## Films that contain sodium: ionisation energy, mean nearest-neighbour distance and minimum direct gap

For this report, 15 films that contain sodium were studied. Their ionisation energy, mean nearest-neighbour distance and minimum direct gap, as calculated with PBEsol in Quantum ESPRESSO 7.5, are shown in the table.

```
crystal           crystal structure    film  ionisation energy (eV)  mean nearest-neighbour distance (Å)  minimum direct gap (eV)
RbNaF2(110)                  P4/mmm  13.2 Å                   5.629                                2.480                     4.63
NaLaTe2(10-10)                 R-3m   6.6 Å                   4.328                                3.041                     1.25
NaBrO3(001)                   P2_13  10.0 Å                   6.804                                1.820                     4.36
NaScSi2O6(001)                 C2/c   7.7 Å                   5.607                                1.714                     1.92
NaNbO3(11-20)                   R3c   8.2 Å                   7.147                                1.946                     2.91
Na3VO4(100)                   I-42m  10.0 Å                   5.319                                1.910                     2.79
NaN3(100)                      C2/m  14.8 Å                   5.563                                1.503                     4.10
NaS(10-10)                    P-62m  11.0 Å                   3.687                                2.451                     1.06
Na3In2CoO6(010)                C2/m   4.7 Å                   3.457                                2.055                     0.40
Na2TaNbO6(11-20)                R-3   8.2 Å                   6.520                                1.985                     2.55
Na2Se(110)             antifluorite  19.4 Å                   4.635                                2.903                     2.00
Na3PN2O6(010)                  Imm2  15.7 Å                   5.230                                1.610                     2.33
NaZnF3(001)                    Pnma   5.4 Å                   7.175                                2.030                     3.93
NaAgO(110)             half-Heusler   3.9 Å                   4.796                                2.095                     1.73
NaMgF3(001)                    Pnma   8.0 Å                   7.973                                2.015                     5.78
```

Of the crystals in the table, NaMgF3(001) has the largest minimum direct gap, at 5.78 eV, and Na3In2CoO6(010) has the smallest minimum direct gap, at 0.40 eV. There is a general tendency for the minimum direct gap and the ionisation energy to rise together, so a larger minimum direct gap usually comes with a higher ionisation energy. RbNaF2(110) and NaNbO3(11-20) go against this tendency. RbNaF2(110) has the larger minimum direct gap of the two (4.63 eV against 2.91 eV), but its ionisation energy (5.629 eV) is lower than that of NaNbO3(11-20) (7.147 eV). A further exception is NaN3(100). Its minimum direct gap is larger than that of Na2TaNbO6(11-20) (4.10 eV compared with 2.55 eV), yet its ionisation energy (5.563 eV) is lower than that of Na2TaNbO6(11-20) (6.520 eV).